Status of the minimum optical phonon frequency, mean nearest-neighbour distance and maximum zone-centre phonon frequency without LO shift calculations for crystals that contain arsenic

So far I have finished 10 crystals that contain arsenic. The table shows their minimum optical phonon frequency, mean nearest-neighbour distance and maximum zone-centre phonon frequency without LO shift, all calculated with PET-OMat-S in UPET 0.3.1.

```
crystal	min. optical phonon at Γ (cm⁻¹)	mean nearest-neighbour distance (Å)	max. phonon at Γ, no LO shift (cm⁻¹)
Ga2In2AsN3 (R3m)	31	2.112	613.2
Mg2CdCu3As4 (P-42m)	-27	2.526	256.3
CaAl2InAs (P3m1)	56	2.756	241.5
GaIn3As3N (R3m)	-47	2.465	478.1
Ta2NbAsO10 (Pm)	-76	1.874	906.7
ZrAs (P6_3/mmc)	88	2.712	253.2
InBAsP (Pmn2_1)	61	2.141	655.1
Sc2CoSiAs4 (P-6m2)	-147	2.520	337.1
TaNb3Sb2As2 (Cm)	90	2.675	269.6
Cu3AsS4 (P-43m)	78	2.286	310.4
```

- Of the crystals in the table, Ta2NbAsO10 has the highest maximum zone-centre phonon frequency without LO shift (906.7 cm⁻¹) and CaAl2InAs the lowest maximum zone-centre phonon frequency without LO shift (241.5 cm⁻¹).
- As far as I can see, the mean nearest-neighbour distance tends to run against the maximum zone-centre phonon frequency without LO shift: where the maximum zone-centre phonon frequency without LO shift is higher, the mean nearest-neighbour distance is usually smaller.
- The trend fails for GaIn3As3N and Cu3AsS4. GaIn3As3N leads in maximum zone-centre phonon frequency without LO shift, 478.1 cm⁻¹ to 310.4 cm⁻¹, and yet its mean nearest-neighbour distance of 2.465 Å is larger than the 2.286 Å of Cu3AsS4.

Where a frequency in the phonon table is negative, it is really an imaginary frequency, and I read it as a sign that the structure is not stable in this form.